# Minimum direct gaps in a set of crystals that contain aluminium

This entry holds the minimum direct gaps of 11 crystals that contain aluminium, as calculated with revTPSS in VASP. Before these calculations, all structures were relaxed with HSE06. Unlike the other columns, the mean atomic mass is taken from the formula rather than calculated.

```
crystal	structure	mean atomic mass (u)	minimum direct gap (eV)
AlCdSbSe	R3m	85.0	0.64
Al2Ga3As5	Imm2	63.8	1.21
LaAlAu2O4	C2/m	78.0	1.55
LaAlCu2O4	C2/m	44.6	1.59
LaAlAg2O4	C2/m	55.7	1.66
AlCuS2	R-3m	38.7	2.05
Li2LaAlO4	C2/m	30.5	3.24
Ba2Al3InO8	P3	42.7	3.29
Ba2ScAl3O8	P3	37.8	4.15
Ba2Al3GaO8	P3	39.5	4.19
CaAl2O4	P2_1/m	22.6	5.25
```

Of all entries, CaAl2O4 shows the largest minimum direct gap (5.25 eV) and AlCdSbSe the smallest (0.64 eV). There is a tendency for the mean atomic mass to go down as the minimum direct gap goes up, with some exceptions. Compare Ba2Al3GaO8 and Li2LaAlO4: minimum direct gap 4.19 eV and 3.24 eV, mean atomic mass 39.5 u and 30.5 u. Here the crystal with the larger minimum direct gap has the higher mean atomic mass, against the trend.